### Films with (110) faces compared by mean nearest-neighbour distance and density of states near the Fermi level

The table below lists the mean nearest-neighbour distance and density of states near the Fermi level of 10 films with (110) faces, all calculated with PBEsol in VASP.

<table>
<tr><th>crystal</th><th>crystal structure</th><th>film</th><th>mean nearest-neighbour distance (Å)</th><th>DOS within 0.2 eV of the Fermi level (states/eV per atom)</th></tr>
<tr><td>Ni2AuSn(110)</td><td>–</td><td>9 Å, Sn at the surface</td><td>2.5923</td><td>0.6</td></tr>
<tr><td>Ga2AsN(110)</td><td>C2/m</td><td>10.2 Å</td><td>1.9389</td><td>0.4</td></tr>
<tr><td>TaTe3Se(110)</td><td>–</td><td>9 Å, Se at the surface</td><td>2.7106</td><td>0.4</td></tr>
<tr><td>MoAs(110)</td><td>I4_1md</td><td>7.1 Å</td><td>2.4500</td><td>1.0</td></tr>
<tr><td>TiPtGe2(110)</td><td>Pmc2_1</td><td>8.9 Å</td><td>2.5078</td><td>0.6</td></tr>
<tr><td>TaW(110)</td><td>–</td><td>9 Å, Ta at the surface</td><td>2.7280</td><td>0.6</td></tr>
<tr><td>Ti2AlCu(110)</td><td>Pmmm</td><td>9.2 Å</td><td>2.6148</td><td>1.1</td></tr>
<tr><td>Rh(110)</td><td>–</td><td>13 Å, Rh at the surface</td><td>2.6127</td><td>1.5</td></tr>
<tr><td>LaC2(110)</td><td>I4/mmm</td><td>11.0 Å</td><td>1.7369</td><td>0.4</td></tr>
<tr><td>Au(110)</td><td>bcc</td><td>9.2 Å</td><td>2.8058</td><td>0.3</td></tr>
</table>

The mean nearest-neighbour distance ranges from 1.7369 Å for LaC2(110) up to 2.8058 Å for Au(110). In this table, the mean nearest-neighbour distance and the density of states near the Fermi level show no clear relation to each other. Ni2AuSn(110) and Rh(110) are almost twins in mean nearest-neighbour distance (2.5923 Å and 2.6127 Å) but not in density of states near the Fermi level, where they reach 0.6 states/eV per atom and 1.5 states/eV per atom.